The table below lists the distance to the site's neighbours, change in volume per atom and maximum gap near the Fermi level of 10 point defects in crystals that contain gallium. All values were calculated with PBEsol in Quantum ESPRESSO 7.5.

```
crystal	crystal structure	defect	mean distance to neighbours (Å)	change in volume (%)	max. gap near the Fermi level (eV)
GaAlP2	Pm	25% Zn	2.347	-0.8	1.21
Al5GaN6	P3m1	5% Si	1.787	0.1	3.08
GaBAsP	R3m	Si-doped, −1.2% biaxial strain in the (0001) plane, cell of 28 atoms	2.268	0.1	0.46
Sc2GaN3	P-3m1	Zr-doped, cell of 24 atoms	2.213	0.6	0.61
GaN	Cmc2_1	12.5% C, −1.5% biaxial strain in the (11-20) plane	1.943	0.9	1.80
Ga2InAs2P	Imm2	25% S	2.509	0.9	0.21
AlGaIn2P4	P-4m2	Hg-doped, cell of 32 atoms	2.517	1.1	1.00
AlGaInAs3	P3m1	Cd-doped, cell of 24 atoms	2.601	1.2	0.26
MgGaInO4	R3m	25% N	2.203	2.9	0.62
Al2GaN3	P3m1	S-doped, cell of 24 atoms	2.253	5.6	1.77
```

Of all the crystals listed, Al5GaN6 with 5% Si has the largest maximum gap near the Fermi level, at 3.08 eV. The smallest value belongs to Ga2InAs2P with 25% S, at 0.21 eV. The distance to the site's neighbours and the maximum gap near the Fermi level tend to move in opposite directions here: a larger distance to the site's neighbours usually comes with a smaller maximum gap near the Fermi level. The trend does not hold for GaAlP2 with 25% Zn and Zr-doped Sc2GaN3. The distance to the site's neighbours is 2.347 Å for GaAlP2 with 25% Zn and 2.213 Å for Zr-doped Sc2GaN3, while the maximum gap near the Fermi level is 1.21 eV and 0.61 eV respectively, so the maximum gap near the Fermi level of GaAlP2 with 25% Zn is larger. Averaged over the 4 crystals that contain nitrogen, the maximum gap near the Fermi level is 1.81 eV. For the remaining crystals the mean is 0.63 eV. With distances to the site's neighbours of 2.268 Å and 2.253 Å, Si-doped GaBAsP and S-doped Al2GaN3 are hardly different in this respect. Their maximum gaps near the Fermi level, 0.46 eV and 1.77 eV, are clearly apart.